## Calculated mean nearest-neighbour distance and elastic constant C33 for crystals of three elements

Each of the 9 crystals of three elements in the table was calculated with GFN1-xTB in tblite, and the columns give the mean nearest-neighbour distance and elastic constant C33 that came out.

```
crystal   structure  mean nearest-neighbour distance (Å)  C33 (GPa)
TaW3S8        P-6m2                               2.4241       85.9
Ga2InP3        P3m1                               2.4433      138.6
Be4CdTe5      I-4m2                               2.4489      118.5
Si6GeSn3        R3m                               2.4550      135.0
AlGa2As3      I-4m2                               2.4591       83.6
Si4Ge5Sn      I-4m2                               2.4763      105.3
SiGeSn3         R3m                               2.5865       97.0
In6AsP5          R3                               2.5877      120.0
In2AsP          R3m                               2.5899       95.7
```

The mean nearest-neighbour distance spans the range from 2.4241 Å for TaW3S8 to 2.5899 Å for In2AsP. We looked for a trend between the elastic constant C33 and the mean nearest-neighbour distance here and found none worth stating.